### Table: formation energy and minimum direct gap for crystals that contain antimony

I calculated the formation energy and minimum direct gap of 15 crystals that contain antimony with PBEsol in GPAW. The results are in the table. The mean atomic mass column comes from the formula, not from the calculations.

```
crystal,formation energy (eV/atom),minimum direct gap (eV),mean atomic mass (u)
Al8Sb6AsP (Amm2),-0.19,0.676,66
K3Sb (P6_3/mmc),-0.41,0.460,60
Al8Sb4AsP3 (R3m),-0.26,0.351,54
BaSrSb2O6 (Cm),-2.09,1.700,56
Ta2NbSbO10 (Pmm2),-2.38,1.743,53
Au3SbS3 (R3c),-0.11,0.979,116
AlGa3Sb4 (Cm),-0.13,0.261,90
Ga3SbAs2 (Cc),-0.23,0.190,80
NaSrSb (P-62m),-0.84,0.965,77
Al3Ga2SbAs4 (R3m),-0.30,0.216,64
Sc3SbTe3Se3 (Cm),-1.10,0.645,88
Al3InSb4 (I-42m),-0.12,1.039,85
Al8SbAs7 (Pmm2),-0.38,0.953,54
Ca3Li3SbAsP (P-6),-1.00,0.979,41
ZnPbSb4O12 (P-31m),-1.46,2.196,53
```

The formation energy ranges from −2.38 eV/atom for Ta2NbSbO10 to −0.11 eV/atom for Au3SbS3. There is a tendency for the formation energy to be higher in crystals whose mean atomic mass is higher. Not every pair follows the tendency. Sc3SbTe3Se3 has a higher mean atomic mass than Al8Sb4AsP3 (88 u against 54 u), yet its formation energy of −1.10 eV/atom is lower than the −0.26 eV/atom of Al8Sb4AsP3. The same kind of exception occurs for BaSrSb2O6 and Ca3Li3SbAsP. Although BaSrSb2O6 has the higher mean atomic mass of the two (56 u against 41 u), its formation energy is lower: −2.09 eV/atom against −1.00 eV/atom.